**Table of mean nearest-neighbour distance and layer spacing for sheets that contain magnesium**

This table covers 12 sheets that contain magnesium. Listed are mean nearest-neighbour distance and layer spacing, calculated at the PET-OMat-S+D3(BJ) level with UPET 0.3.1.

| crystal | form | mean nearest-neighbour distance (Å) | layer spacing (Å) |
|---|---|---|---|
| MgSn2O3 | 2 layers | 2.06 | 4.620 |
| MgPb3I8 | 2 layers | 3.11 | 6.952 |
| MgZnCl4 | 2 layers | 2.48 | 5.841 |
| CaMgCl4 | 2 layers | 2.56 | 5.834 |
| Mg2SnBr6 | 2 layers | 2.72 | 6.313 |
| MgBr2 | 3 layers | 2.67 | 6.252 |
| MgCl2 | parallel, Cl over Cl | 2.50 | 6.389 |
| MgPSe3 | 3 layers | 2.31 | 6.645 |
| Mg2ZnCl6 | 2 layers | 2.49 | 5.861 |
| MgCdI4 | 4 layers | 2.94 | 6.847 |
| MgMn2O8 | 3 layers | 1.64 | 5.741 |
| CaMg2Cl6 | 2 layers | 2.53 | 5.847 |

At the top of the mean nearest-neighbour distance range is MgPb3I8 with 3.11 Å. At the bottom is MgMn2O8 with 1.64 Å. Mean nearest-neighbour distance and layer spacing tend to rise together: where mean nearest-neighbour distance is larger, layer spacing is usually larger. CaMgCl4 and MgPSe3 run against this tendency. CaMgCl4 has the larger mean nearest-neighbour distance, 2.56 Å against 2.31 Å, yet its layer spacing is smaller: 5.834 Å against 6.645 Å.